Listed below are the band gaps of 11 crystals that contain scandium, as obtained from calculations at the r2SCAN level with GPAW. All structures were first relaxed using PBEsol, and the present calculations were performed on these relaxed structures. The mean atomic mass requires no calculation of the kind reported here, since it is fixed by the chemical formula. Whether all of these crystals can actually be made is not shown by calculations of this kind, and some of them exist only on paper.

```
crystal,structure,mean atomic mass (u),band gap (eV)
Sc2ZnSn,P4/mmm,68.50,0.0
ScGa2InN4,P-42m,44.41,2.2
ScVAlAs,Pmn2_1,49.45,0.0
ScAlPd2,Heusler,71.19,0.0
ScZnAu6,C2/m,161.52,0.0
ScInN2,P-4m2,46.95,1.6
ScAlP2,P3m1,33.47,2.0
Y3ScS4,Pm-3m,54.99,0.0
ScGaN2,P-3m1,35.67,0.9
ScAl2InN4,Pm,33.72,2.7
ScInN2,C2/m,46.95,1.9
```

In the majority of cases, the crystals of larger band gap are those of lower mean atomic mass. An exception is ScInN2 (C2/m). Its band gap (1.9 eV) is larger than that of ScGaN2 (0.9 eV), yet its mean atomic mass, 46.95 u, is higher than the 35.67 u of ScGaN2. Of the crystals in the table, 4 contain indium. Their band gap averages 2.1 eV, against 0.4 eV for the others.